### Point defects in crystals that contain indium, calculated maximum gap near the Fermi level and maximum atomic spin moment

The maximum gap near the Fermi level and maximum atomic spin moment shown here for 10 point defects in crystals that contain indium are calculated values. SIESTA was used, with PBE+D3 as the method. The crystal structures had been relaxed with PBEsol before these calculations.

```
crystal	crystal structure	defect	max. gap near the Fermi level (eV)	max. spin moment of an atom (μB)
Al3Ga2InP6	Cm	Al vacancy (site 3 of 3), cell of 35 atoms	0.5	0.3
ZnIn4CdO8	F-43m	In vacancy, cell of 27 atoms	0.9	0.5
In2O3	R-3c	In vacancy, cell of 29 atoms	1.0	0.6
Al2Ga3InN6	Cm	Al vacancy (site 2 of 2), cell of 35 atoms	1.2	0.7
Al2GaInN4	Pm	In vacancy, cell of 31 atoms	1.3	0.6
InBiC3N6	R3c	Sn-doped, cell of 44 atoms	1.3	0.3
InGaZnO4	R3m	Zn vacancy, cell of 27 atoms	1.5	0.5
AlGaIn2O6	R3	In vacancy (site 1 of 2), cell of 39 atoms	2.1	0.4
AlGa2InO6	R3	Cd-doped, cell of 40 atoms	2.3	0.1
Cs2LiInCl4	P4mm	Se-doped, cell of 32 atoms	2.7	0.8
```

The maximum gap near the Fermi level of Se-doped Cs2LiInCl4, 2.7 eV, is the largest value in the table. At the other end, 0.5 eV is obtained for the Al vacancy in Al3Ga2InP6. Between maximum gap near the Fermi level and maximum atomic spin moment, no clear connection can be made out for these crystals.